The density of states near the Fermi level, degree of spin polarisation near the Fermi level and net spin moment per atom of crystals of space group P-3m1 compared

Consider the 10 crystals of space group P-3m1 in the table below, whose density of states near the Fermi level, degree of spin polarisation near the Fermi level and net spin moment per atom have been obtained from r2SCAN+rVV10 calculations run in VASP. Before these calculations, the structures were relaxed with rev-vdW-DF2, a different method. Note that the column for the mean atomic mass comes from the formula alone and not from the calculations.

```json
[
  {"crystal": "ReSnSe4", "DOS within 0.2 eV of the Fermi level (states/eV per atom)": 0.36, "degree of spin polarisation (%)": 6.9, "net moment per atom (μB)": 0.4, "mean atomic mass (u)": 103.47},
  {"crystal": "FeI2", "DOS within 0.2 eV of the Fermi level (states/eV per atom)": 0.89, "degree of spin polarisation (%)": 100.0, "net moment per atom (μB)": 1.3, "mean atomic mass (u)": 103.21},
  {"crystal": "CrTe2", "DOS within 0.2 eV of the Fermi level (states/eV per atom)": 0.42, "degree of spin polarisation (%)": 32.0, "net moment per atom (μB)": 0.8, "mean atomic mass (u)": 102.40},
  {"crystal": "VPt2Se6", "DOS within 0.2 eV of the Fermi level (states/eV per atom)": 0.39, "degree of spin polarisation (%)": 65.0, "net moment per atom (μB)": 0.1, "mean atomic mass (u)": 101.66},
  {"crystal": "VPtSe4", "DOS within 0.2 eV of the Fermi level (states/eV per atom)": 0.43, "degree of spin polarisation (%)": 73.8, "net moment per atom (μB)": 0.2, "mean atomic mass (u)": 93.65},
  {"crystal": "Zr2VSe6", "DOS within 0.2 eV of the Fermi level (states/eV per atom)": 0.28, "degree of spin polarisation (%)": 69.6, "net moment per atom (μB)": 0.1, "mean atomic mass (u)": 78.58},
  {"crystal": "FeBr2", "DOS within 0.2 eV of the Fermi level (states/eV per atom)": 0.81, "degree of spin polarisation (%)": 100.0, "net moment per atom (μB)": 1.3, "mean atomic mass (u)": 71.88},
  {"crystal": "ZrVSe2S2", "DOS within 0.2 eV of the Fermi level (states/eV per atom)": 0.30, "degree of spin polarisation (%)": 78.5, "net moment per atom (μB)": 0.2, "mean atomic mass (u)": 60.70},
  {"crystal": "VSn2S6", "DOS within 0.2 eV of the Fermi level (states/eV per atom)": 0.29, "degree of spin polarisation (%)": 94.9, "net moment per atom (μB)": 0.1, "mean atomic mass (u)": 53.41},
  {"crystal": "FeCl2", "DOS within 0.2 eV of the Fermi level (states/eV per atom)": 0.70, "degree of spin polarisation (%)": 100.0, "net moment per atom (μB)": 1.3, "mean atomic mass (u)": 42.25}
]
```

If we order the crystals by density of states near the Fermi level, the net spin moment per atom mostly increases along the list, so a higher density of states near the Fermi level tends to come with a larger net spin moment per atom. One exception is VPt2Se6 compared with ZrVSe2S2. Its density of states near the Fermi level of 0.39 states/eV per atom exceeds the 0.30 states/eV per atom of ZrVSe2S2, while its net spin moment per atom of 0.1 μB is smaller than the 0.2 μB of ZrVSe2S2. Averaging the density of states near the Fermi level over the 3 crystals that contain iron gives 0.80 states/eV per atom, compared with 0.35 states/eV per atom for the rest. The density of states near the Fermi level is highest for FeI2, at 0.89 states/eV per atom, and lowest for Zr2VSe6, at 0.28 states/eV per atom.